Results for films that contain oxygen: minimum direct gap, ionisation energy and electron affinity

In this experiment the minimum direct gap, ionisation energy and electron affinity of 11 films that contain oxygen were computed with HSE03, and the unnamed code was used for all runs. The table collects the results. Before these calculations, the crystal structures had been relaxed with PBEsol.

| crystal | crystal structure | film | minimum direct gap (eV) | ionisation energy (eV) | electron affinity (eV) |
|---|---|---|---|---|---|
| HfO2(100) | P4_2/nmc | 5.4 Å | 3.7 | 5.355 | 1.67 |
| Y2Hf2O7(010) | C2/m | 14.1 Å | 4.9 | 6.495 | 1.74 |
| Y2Si2O7(110) | C2/m | 5.4 Å | 5.1 | 7.068 | 2.02 |
| ScZnGaO4(11-20) | R3m | 8.2 Å | 4.0 | 6.745 | 2.81 |
| ZrTiO4(100) | Pmn2_1 | 7.8 Å | 5.3 | 8.258 | 3.01 |
| ZrSeO(001) | P2_13 | 5.8 Å | 2.5 | 5.684 | 3.16 |
| KLaTi2O6(100) | I-42m | 10.9 Å | 3.7 | 7.020 | 3.35 |
| YNbO4(100) | P2_1 | 5.1 Å | 4.1 | 7.677 | 3.76 |
| TiO2(101) | P4_2/mnm | 9.9 Å | 3.5 | 7.637 | 4.18 |
| ZnCdO2(11-20) | P3m1 | 6.8 Å | 2.1 | 6.543 | 4.47 |
| Li2NbBiO6(11-20) | R-3 | 10.4 Å | 2.1 | 8.061 | 6.03 |

Splitting the table into the 3 crystals that contain yttrium and the rest gives mean minimum direct gap values of 4.7 eV and 3.4 eV. As a rule, where the minimum direct gap is larger, the electron affinity is smaller. ZrTiO4(100) and HfO2(100) go against this tendency: ZrTiO4(100) has the larger minimum direct gap (5.3 eV against 3.7 eV), yet its electron affinity is larger, 3.01 eV against 1.67 eV.